A table of minimum direct gap, formation energy, density and mean nearest-neighbour distance for crystals that contain oxygen

Using VASP with PBE, the minimum direct gap, formation energy, density and mean nearest-neighbour distance were calculated for 8 crystals that contain oxygen. The table below shows what came out.

```
crystal    structure  minimum direct gap (eV)  formation energy (eV/atom)  density (g/cm³)  mean nearest-neighbour distance (Å)
LuYSi2O7        C2/m                     4.85                     -3.2733              5.0                                1.750
HfTi2O6         C222                     3.79                     -3.1249              3.2                                1.835
ZrSi2O6         C2/c                     5.01                     -2.9982              3.4                                1.676
SrSc2PbO6        R32                     0.45                     -2.5363              5.9                                2.112
SrZrFe2O6        R32                     0.93                     -2.1229              5.5                                2.019
Al2GaInO6      P-6m2                     1.89                     -1.9977              4.9                                1.994
Li4ZrS3O      Cmc2_1                     2.67                     -1.6199              2.4                                2.161
Zn3CdO4        P-43m                     0.29                     -1.3009              5.7                                2.040
```

The crystal with the largest minimum direct gap is ZrSi2O6 (5.01 eV), and the one with the smallest minimum direct gap is Zn3CdO4 (0.29 eV). In this table, a larger mean nearest-neighbour distance mostly comes with a smaller minimum direct gap. We should read this as a tendency, since not every pair of crystals follows it. Li4ZrS3O does not follow this pattern. Its mean nearest-neighbour distance of 2.161 Å is larger than the 2.019 Å of SrZrFe2O6, yet its minimum direct gap, 2.67 eV, is larger than that of SrZrFe2O6 (0.93 eV).